**Results for films that contain nickel: ionisation energy and maximum atomic spin moment**

This section turns to 8 films that contain nickel, whose ionisation energy and maximum atomic spin moment were computed with PBE as implemented in GPAW and are listed in the table that follows.

| crystal | crystal structure | film | ionisation energy (eV) | max. spin moment of an atom (μB) |
|---|---|---|---|---|
| Zn3NiO4(10-10) | – | 11 Å, Ni at the surface | 5.45 | 1.49 |
| Ga2NiSe4(101) | I-42m | 4.9 Å | 5.28 | 1.03 |
| VNiSi(110) | half-Heusler | 7.8 Å | 4.78 | 0.00 |
| MgNiF4(100) | Cmmm | 9.9 Å | 6.94 | 1.72 |
| MgNiO2(10-10) | R-3m | 3.5 Å | 4.80 | 1.50 |
| CoNiF4(010) | Cmmm | 6.7 Å | 6.04 | 2.71 |
| NiWO4(001) | P2/c | 9.9 Å | 6.56 | 1.58 |
| TiNiO3(0001) | R-3 | 18.4 Å | 6.84 | 1.55 |

Looking across the table, the maximum atomic spin moment is mostly larger where the ionisation energy is higher, even if this does not hold for every pair of crystals. The comparison between TiNiO3(0001) and CoNiF4(010) does not fit this picture. The ionisation energy of TiNiO3(0001) is 6.84 eV, higher than the 6.04 eV of CoNiF4(010), but the maximum atomic spin moment of TiNiO3(0001) is smaller, at 1.55 μB compared with 2.71 μB. A close match in ionisation energy does not guarantee a similar maximum atomic spin moment: VNiSi(110) and MgNiO2(10-10), with 4.78 eV and 4.80 eV, have a maximum atomic spin moment of 0.00 μB and 1.50 μB respectively. Of all the crystals listed, MgNiF4(100) shows the highest ionisation energy (6.94 eV), while the lowest ionisation energy belongs to VNiSi(110) (4.78 eV).